**Crystals of space group R-3m and their calculated density of states near the Fermi level, degree of spin polarisation near the Fermi level and net spin moment per atom**

Listed below are the calculated density of states near the Fermi level, degree of spin polarisation near the Fermi level and net spin moment per atom of 8 crystals of space group R-3m. The calculations were done with LDA in VASP. We did not relax the structures again. They had already been relaxed with PBE.

```json
[
  {"crystal": "Ni3Pt", "DOS within 0.2 eV of the Fermi level (states/eV per atom)": 1.77, "degree of spin polarisation (%)": 75.16, "net moment per atom (μB)": 0.527},
  {"crystal": "FeNi3", "DOS within 0.2 eV of the Fermi level (states/eV per atom)": 1.34, "degree of spin polarisation (%)": 62.81, "net moment per atom (μB)": 1.060},
  {"crystal": "Al2FeB6", "DOS within 0.2 eV of the Fermi level (states/eV per atom)": 0.18, "degree of spin polarisation (%)": 58.08, "net moment per atom (μB)": 0.219},
  {"crystal": "Ni3Sn", "DOS within 0.2 eV of the Fermi level (states/eV per atom)": 1.52, "degree of spin polarisation (%)": 55.61, "net moment per atom (μB)": 0.222},
  {"crystal": "Al2CoB6", "DOS within 0.2 eV of the Fermi level (states/eV per atom)": 0.45, "degree of spin polarisation (%)": 51.82, "net moment per atom (μB)": 0.162},
  {"crystal": "Co3Cu3Sn2", "DOS within 0.2 eV of the Fermi level (states/eV per atom)": 0.88, "degree of spin polarisation (%)": 51.42, "net moment per atom (μB)": 0.342},
  {"crystal": "Y4MgScFe2", "DOS within 0.2 eV of the Fermi level (states/eV per atom)": 1.61, "degree of spin polarisation (%)": 42.37, "net moment per atom (μB)": 0.239},
  {"crystal": "Ni3Ru", "DOS within 0.2 eV of the Fermi level (states/eV per atom)": 1.78, "degree of spin polarisation (%)": 26.90, "net moment per atom (μB)": 0.206}
]
```

The density of states near the Fermi level ranges from 0.18 states/eV per atom for Al2FeB6 to 1.78 states/eV per atom for Ni3Ru. The density of states near the Fermi level does not follow the degree of spin polarisation near the Fermi level in any obvious way here. If the table is split into the 4 crystals that contain nickel and the others, the mean density of states near the Fermi level is 1.60 states/eV per atom for the first group and 0.78 states/eV per atom for the second.